Crystals that contain cobalt, maximum atomic spin moment and band gap on the k-point mesh

For 13 crystals that contain cobalt, we calculated the maximum atomic spin moment and band gap on the k-point mesh with PBE+U, using VASP 6.6.1. The results are collected in the following table. Gaps under 0.1 eV are given as zero. The mean atomic mass is taken from the formula of each crystal rather than from the calculations.

| crystal | structure | max. spin moment of an atom (μB) | gap on the k-point mesh (eV) | mean atomic mass (u) |
|---|---|---|---|---|
| LiCoSnO4 | Imma | 0.00 | 2.4 | 35.51 |
| RbInCoF6 | Imma | 2.79 | 2.4 | 41.47 |
| Sr3CoPtO6 | Cc | 2.69 | 2.3 | 55.72 |
| SrCa2Co2O5 | Immm | 2.55 | 1.9 | 36.56 |
| RbCoGe3O8 | C2 | 3.05 | 1.8 | 37.71 |
| NaTi3CoO8 | Cm | 2.99 | 1.6 | 27.19 |
| VCoCuO4 | Cmcm | 2.71 | 1.4 | 33.92 |
| Na2Co2O3F2 | C2 | 2.93 | 1.2 | 27.76 |
| Co3As4O14 | P-1 | 3.09 | 0.8 | 33.36 |
| Sr2CoReO6 | I4/m | 2.48 | 0.3 | 51.64 |
| Eu2Mn12Co5 | R-3m | 6.66 | 0.0 | 66.20 |
| Gd3Co6Ge2 | Im-3m | 7.01 | 0.0 | 88.24 |
| Eu2Fe2CoGe5 | Ibam | 6.69 | 0.0 | 83.77 |

The band gap on the k-point mesh and the maximum atomic spin moment tend to move in opposite directions: where the band gap on the k-point mesh is larger, the maximum atomic spin moment is usually smaller. An exception: RbCoGe3O8 has a band gap on the k-point mesh of 1.8 eV and Sr2CoReO6 one of 0.3 eV, so the band gap on the k-point mesh of RbCoGe3O8 is larger. Even so, the maximum atomic spin moment of RbCoGe3O8 (3.05 μB) is larger than that of Sr2CoReO6 (2.48 μB). If you take only the 9 crystals that contain oxygen, the mean band gap on the k-point mesh is 1.5 eV, compared with 0.6 eV for the rest.